The formation energy and volume per atom of crystals of three elements

Calculations with WC in GPAW 26.7.0 yield the formation energy and volume per atom of the 10 crystals of three elements in the table. Only the mean atomic mass is taken directly from the formula.

```
crystal            mean atomic mass (u)  formation energy (eV/atom)  volume per atom (Å³)
ScGa3O6 (R3)                         35                     -2.3174                 10.35
HfTi2C3 (P-3m1)                      52                     -0.8996                 10.77
YGaO3 (R-3c)                         41                     -2.7474                 11.11
Al3AuRu2 (P4/mmm)                    80                     -0.6321                 14.08
SrCdF4 (P4/mmm)                      46                     -3.0135                 14.40
Cd2SeS (R-3m)                        84                     -0.5059                 20.95
SnPbTe2 (P4/mmm)                    145                     -0.3228                 32.17
GaIn2Sb3 (Imm2)                     111                     -0.0911                 32.38
Mg4PI5 (P-62m)                       76                     -0.9725                 34.34
GeSnPb2 (P-4m2)                     151                      0.2350                 34.61
```

The volume per atom and the mean atomic mass tend to increase together across the table. An exception is Mg4PI5: its volume per atom is larger than that of Cd2SeS (34.34 Å³ against 20.95 Å³), yet its mean atomic mass is lower (76 u against 84 u).